The mean nearest-neighbour distance and formation energy of the 14 crystals that contain selenium in the following table are calculated values, obtained with PET-OMat-S as implemented in UPET. The mean atomic mass is fixed by the formula of each crystal and is therefore not a calculated quantity.

| crystal | structure | mean nearest-neighbour distance (Å) | formation energy (eV/atom) | mean atomic mass (u) |
|---|---|---|---|---|
| Ga2Sb2Te4SeS | Imm2 | 2.91 | -0.085 | 100.4 |
| GeBi2Te2Se2 | Imm2 | 2.78 | -0.137 | 129.1 |
| Sb2Te2Se | Pm | 2.95 | -0.179 | 115.5 |
| Pd2Pt2Te2SeS | P3m1 | 2.70 | -0.204 | 121.2 |
| HfWSe5 | I4mm | 2.42 | -0.219 | 108.2 |
| BiSbTe2Se | Cm | 2.98 | -0.224 | 133.0 |
| TlSe | I4/mcm | 2.93 | -0.286 | 141.7 |
| In8Te6SeS | Cmm2 | 2.93 | -0.336 | 112.2 |
| PdSbSe | P2_13 | 2.66 | -0.406 | 102.4 |
| Cd4Hg2SeS5 | P3m1 | 2.59 | -0.465 | 90.8 |
| AlGaIn2Se3S3 | P1 | 2.48 | -0.562 | 65.9 |
| Cd4TeSeS2 | Amm2 | 2.63 | -0.569 | 90.0 |
| Zn4TeSeS2 | P1 | 2.42 | -0.666 | 66.5 |
| BaZrSe3 | P6_3/mmc | 2.89 | -1.597 | 93.1 |

There is a general tendency for the mean atomic mass to be higher in crystals whose mean nearest-neighbour distance is larger. The tendency does not hold for every pair. Cd4TeSeS2 has the larger mean nearest-neighbour distance (2.63 Å against 2.42 Å for HfWSe5), yet its mean atomic mass of 90.0 u is lower than that of HfWSe5, at 108.2 u.